Calculated volume per atom and maximum atomic spin moment of crystals of space group Ama2 that contain oxygen

Using VASP at the PBE+U level, I obtained the volume per atom and maximum atomic spin moment for 18 crystals of space group Ama2 that contain oxygen, as tabulated below. The mean atomic mass in the table is not a result of the calculations but follows directly from each formula.

\begin{tabular}{lrrr}
\hline
crystal & volume per atom (Å³) & mean atomic mass (u) & max. spin moment of an atom (μB) \\
\hline
VAuO2 & 12.99 & 70 & 1.90 \\
KMnTlO2 & 19.76 & 66 & 4.46 \\
Tl2Fe2Ge2O7 & 16.34 & 60 & 3.72 \\
Fe2PbSb3O8 & 16.45 & 58 & 4.30 \\
Mn2PbSb3O8 & 16.95 & 58 & 4.59 \\
Cr2PbO4 & 16.72 & 54 & 2.96 \\
VGe2PbO7 & 14.67 & 47 & 1.07 \\
V2MnIn3O9 & 12.60 & 43 & 4.54 \\
CrIn2Fe3O9 & 11.77 & 40 & 4.25 \\
Co2Ag2Si2O7 & 13.27 & 39 & 2.70 \\
K2Co2Ge2O7 & 15.45 & 35 & 2.68 \\
Na2Co2Ge2O7 & 13.90 & 32 & 2.68 \\
Li2Co2Ge2O7 & 13.80 & 30 & 2.68 \\
Li2Ni2Ge2O7 & 13.32 & 30 & 1.79 \\
VMnO2F2 & 12.14 & 29 & 4.58 \\
V3MnO4F4 & 11.56 & 29 & 4.13 \\
Na2Co2Si2O7 & 12.94 & 26 & 2.69 \\
Li2Mn2Si2O7 & 11.26 & 22 & 4.64 \\
\hline
\end{tabular}

- The volume per atom does not follow the maximum atomic spin moment in any clear way here.
- For Fe2PbSb3O8 and CrIn2Fe3O9, the volumes per atom (16.45 Å³ and 11.77 Å³) differ clearly, although the maximum atomic spin moments (4.30 μB and 4.25 μB) are nearly the same.
- I find the largest maximum atomic spin moment for Li2Mn2Si2O7 and the smallest for VGe2PbO7, at 4.64 μB and 1.07 μB respectively.

I stress that calculations of this kind cannot tell whether every crystal here can be synthesised. Some are known only on paper.